The following 9 crystals that contain oxygen are listed with their Debye temperature and elastic constant C33, as calculated with PET-OMat-S in the program UPET.

\begin{tabular}{lrrr}
\hline
crystal & structure & elastic Debye temperature (K) & C33 (GPa) \\
\hline
LaCrSO2 & P4/mmm & 468.4 & 269.43 \\
ScAl2RuO6 & R3 & 627.0 & 269.28 \\
ZnO & rock salt & 451.9 & 265.87 \\
Li2TaCo3O8 & R-3m & 500.8 & 243.24 \\
FeNi2TeO6 & R3 & 519.6 & 232.48 \\
Mg2GeSnO6 & R3 & 593.9 & 231.22 \\
Sc2AlBiO6 & R3 & 490.6 & 209.59 \\
YGaIn2O6 & P-6m2 & 392.3 & 205.94 \\
MnCoC2O6 & R-3 & 556.4 & 123.70 \\
\hline
\end{tabular}

The elastic constant C33 does not follow the Debye temperature in any clear way for these crystals. The highest elastic constant C33 in the table belongs to LaCrSO2 (269.43 GPa), the lowest to MnCoC2O6 (123.70 GPa).